Computed transverse speed of sound and formation energy for crystals that contain hafnium

For 9 crystals that contain hafnium, the transverse speed of sound and formation energy were calculated with SevenNet-0 using SevenNet 0.13.0, and the results are given in the table.

| crystal | structure | transverse speed of sound (km/s) | formation energy (eV/atom) |
|---|---|---|---|
| Hf2TiC2O | I4/mmm | 3.41 | -1.496 |
| Hf6TaC7 | R-3m | 3.37 | -0.964 |
| Zr3HfO8 | P2 | 3.15 | -3.410 |
| Hf2Nb2C3 | I4/mmm | 3.08 | -0.678 |
| ZrHfGe2O8 | Pm | 2.74 | -2.474 |
| Hf3Nb3CrN7 | Cm | 2.73 | -1.263 |
| HfTiC | R3m | 2.24 | -0.675 |
| Zr5HfAgAu2 | Fmm2 | 1.47 | -0.322 |
| HfAu7Pt | Imm2 | 0.81 | -0.289 |

Crystals with a higher transverse speed of sound tend to have a lower formation energy. The tendency does not hold for Hf6TaC7 and ZrHfGe2O8. With a transverse speed of sound of 3.37 km/s, Hf6TaC7 exceeds ZrHfGe2O8 (2.74 km/s), but its formation energy, -0.964 eV/atom, is higher than that of ZrHfGe2O8, -2.474 eV/atom. The formation energy is highest for HfAu7Pt (-0.289 eV/atom) and lowest for Zr3HfO8 (-3.410 eV/atom). Averaged over the 3 crystals that contain oxygen, the formation energy is -2.460 eV/atom. For the other crystals, the average is -0.699 eV/atom.